## Formation energy, volume per atom and band gap of crystals of three elements

This table covers formation energy, volume per atom and band gap for 10 crystals of three elements. The numbers come from calculations. They were run in SIESTA 5.4.2 with WC.

```json
[
  {"crystal": "TiNb7N8", "structure": "Cmmm", "formation energy (eV/atom)": -1.474, "volume per atom (Å³)": 10.52, "band gap (eV)": 0.00},
  {"crystal": "HfTiO4", "structure": "Cmmm", "formation energy (eV/atom)": -3.387, "volume per atom (Å³)": 11.40, "band gap (eV)": 2.07},
  {"crystal": "Nb4N2O", "structure": "P-6m2", "formation energy (eV/atom)": -1.133, "volume per atom (Å³)": 12.51, "band gap (eV)": 0.00},
  {"crystal": "ScIn3O6", "structure": "R3", "formation energy (eV/atom)": -2.120, "volume per atom (Å³)": 12.67, "band gap (eV)": 1.95},
  {"crystal": "LaYO3", "structure": "P3m1", "formation energy (eV/atom)": -3.710, "volume per atom (Å³)": 14.74, "band gap (eV)": 3.95},
  {"crystal": "NaBiO2", "structure": "R-3m", "formation energy (eV/atom)": -1.382, "volume per atom (Å³)": 15.27, "band gap (eV)": 0.94},
  {"crystal": "PdPb3O4", "structure": "I4/mmm", "formation energy (eV/atom)": -0.824, "volume per atom (Å³)": 15.97, "band gap (eV)": 0.00},
  {"crystal": "Zn3CdS4", "structure": "Cm", "formation energy (eV/atom)": -0.763, "volume per atom (Å³)": 20.90, "band gap (eV)": 1.87},
  {"crystal": "AgAsS", "structure": "Pnma", "formation energy (eV/atom)": -0.050, "volume per atom (Å³)": 23.24, "band gap (eV)": 0.00},
  {"crystal": "HgPb2Te3", "structure": "P-3m1", "formation energy (eV/atom)": -0.290, "volume per atom (Å³)": 31.51, "band gap (eV)": 0.00}
]
```

Among these crystals, HgPb2Te3 has the largest volume per atom. TiNb7N8 has the smallest one. The volume per atom tends to follow the formation energy. Crystals whose formation energy is higher mostly have a volume per atom that is larger.

Not every pair fits. TiNb7N8 has the higher formation energy, -1.474 eV/atom compared with -3.710 eV/atom for LaYO3. Its volume per atom, 10.52 Å³, is smaller than the 14.74 Å³ of LaYO3. Averages help here. The 6 crystals that contain oxygen reach a mean volume per atom of 13.76 Å³. The rest give a mean of 21.54 Å³.